The table lists the degree of spin polarisation near the Fermi level, density of states near the Fermi level and maximum atomic spin moment of 6 crystals that contain vanadium, calculated with LAK in VASP. Mean atomic mass: from the formula, not computed.

```
crystal,degree of spin polarisation (%),DOS within 0.2 eV of the Fermi level (states/eV per atom),max. spin moment of an atom (μB),mean atomic mass (u)
V6GaGe (Pm-3),43,1.1,0.3,56.00
VAu (P4/nmm),23,0.7,0.9,123.96
VNiSi (half-Heusler),99,1.0,1.0,45.91
TaVO4 (I-4m2),100,0.1,1.9,49.31
LiVO2 (P4/mmm),100,0.3,1.9,22.47
Hf3VCN3 (Amm2),18,0.3,1.9,80.06
```

In most cases, the density of states near the Fermi level is lower where the maximum atomic spin moment is larger. Compare VNiSi and VAu: maximum atomic spin moment 1.0 μB against 0.9 μB, density of states near the Fermi level 1.0 states/eV per atom against 0.7 states/eV per atom. Despite the larger maximum atomic spin moment, VNiSi has the higher density of states near the Fermi level.